### Table of band gaps for crystals that contain magnesium

Listed below are 12 crystals that contain magnesium with their band gaps. These are calculated values, obtained with revTPSS in VASP. The crystal structures had been relaxed beforehand with PBE. Unlike the other columns, the mean atomic mass is taken from the formula rather than from the calculations.

```
crystal      structure  band gap (eV)  mean atomic mass (u)
Ca2Li2Mg2O5      P-3m1          4.111                  20.2
MgO2              Pa-3          4.081                  18.8
MgZnW2O8            P2          3.181                  48.8
MgO              Pm-3n          3.038                  20.2
BaMgTi2O6         Pmm2          2.683                  35.3
Mg3ZnO4          Pm-3m          2.140                  25.3
MgZnO2            P3m1          1.657                  30.4
MgSnP2           I-42d          1.376                  51.2
MgAg         CsCl type          0.000                  66.1
Mg2Zn              R32          0.000                  38.0
Mg3ScAg4         Im-3m          0.000                  68.7
MgSc3Ag4         Im-3m          0.000                  73.8
```

- Crystals with a higher mean atomic mass tend, on the whole, to have a smaller band gap.
- This does not hold for MgZnW2O8 and Mg3ZnO4. The mean atomic mass of MgZnW2O8 is higher, at 48.8 u against 25.3 u, but its band gap is larger, at 3.181 eV against 2.140 eV.
- Taking separately the 7 crystals that contain oxygen, I find a mean band gap of 2.984 eV, compared with 0.275 eV for the other crystals.